### Vanadium-doped crystals: maximum atomic spin moment and gap between filled and empty levels

We calculated maximum atomic spin moment and gap between filled and empty levels for 7 vanadium-doped crystals. The runs used PBEsol in Quantum ESPRESSO 7.5. Results are in the table.

\begin{tabular}{lrrrr}
\hline
crystal & crystal structure & defect & max. spin moment of an atom (μB) & gap between filled and empty levels (eV) \\
\hline
TiO2 & Pnnm & V-doped, −1.2\% biaxial strain in the (100) plane, cell of 24 atoms & 0.636 & 0.000 \\
BaTiO3 & R3m & V-doped, cell of 35 atoms & 0.526 & 0.000 \\
Li2WO4 & spinel & V-doped, cell of 28 atoms & 0.174 & 0.000 \\
Zr3HfO8 & Pmm2 & V-doped, cell of 24 atoms & 0.736 & 0.025 \\
PbTiO3 & P4mm & V-doped, cell of 40 atoms & 0.576 & 0.338 \\
NaLiGeTeO6 & R3 & V-doped, cell of 40 atoms & 0.680 & 0.524 \\
Ca2SnO4 & Pbam & V-doped, cell of 28 atoms & 0.737 & 0.699 \\
\hline
\end{tabular}

The trend is positive. Crystals whose gap between filled and empty levels is larger usually show a larger maximum atomic spin moment. Compare V-doped PbTiO3 and V-doped TiO2. Gap between filled and empty levels: 0.338 eV and 0.000 eV. Maximum atomic spin moment: 0.576 μB and 0.636 μB. So V-doped PbTiO3 has the larger gap between filled and empty levels but the smaller maximum atomic spin moment.